The maximum shift of a host atom and defect formation energy of oxygen vacancies in crystals that contain oxygen from calculation

Collected below are the maximum shift of a host atom and defect formation energy of 10 oxygen vacancies in crystals that contain oxygen, obtained from MACE-MPA-0 calculations carried out with MACE 0.3.16.

| crystal | crystal structure | defect | max. shift of a host atom (Å) | defect formation energy (eV) |
|---|---|---|---|---|
| YNbO4 | P2/c | O vacancy (4-fold site), cell of 23 atoms | 0.1 | 5.5 |
| ScAgO2 | P6_3/mmc | O vacancy, cell of 31 atoms | 0.3 | 5.0 |
| HfSiO4 | I-4m2 | O vacancy, +1% biaxial strain in the (001) plane, cell of 23 atoms | 0.2 | 5.7 |
| Ta2O5 | Cm | O vacancy (site 8 of 11), cell of 41 atoms | 0.6 | 4.0 |
| Ba3LiRu2O9 | P6_3/mmc | O vacancy (6-fold site), cell of 29 atoms | 0.4 | 2.3 |
| Sr2TiSnO6 | I4/m | O vacancy (6-fold site), cell of 29 atoms | 0.3 | 4.7 |
| BeO | P4_2/mnm | O vacancy, cell of 31 atoms | 0.2 | 8.7 |
| K2TaNbO6 | P4mm | O vacancy (next to 1 Nb), cell of 29 atoms | 0.2 | 4.9 |
| Na2CdSiO4 | C222_1 | O vacancy (site 2 of 2), cell of 31 atoms | 0.6 | 4.9 |
| Al2Cd3SnO8 | Cm | O vacancy (site 8 of 8), cell of 27 atoms | 0.3 | 2.6 |

Where the defect formation energy is higher, the maximum shift of a host atom is usually smaller. Counter to this trend, the defect formation energy of the O vacancy in Na2CdSiO4 (4.9 eV) is higher than that of the O vacancy in Al2Cd3SnO8 (2.6 eV), and yet the maximum shift of a host atom of the O vacancy in Na2CdSiO4 (0.6 Å) is larger than that of the O vacancy in Al2Cd3SnO8 (0.3 Å).

A further exception is provided by the O vacancy in BeO and the O vacancy in YNbO4. Although the O vacancy in BeO has the higher defect formation energy (8.7 eV against 5.5 eV), its maximum shift of a host atom is larger than that of the O vacancy in YNbO4 (0.2 Å against 0.1 Å). The highest defect formation energy in the table, 8.7 eV, belongs to the O vacancy in BeO, whereas the O vacancy in Ba3LiRu2O9 has the lowest, 2.3 eV. Each defect is taken as neutral, and its energy is stated for atoms exchanged with the pure elements.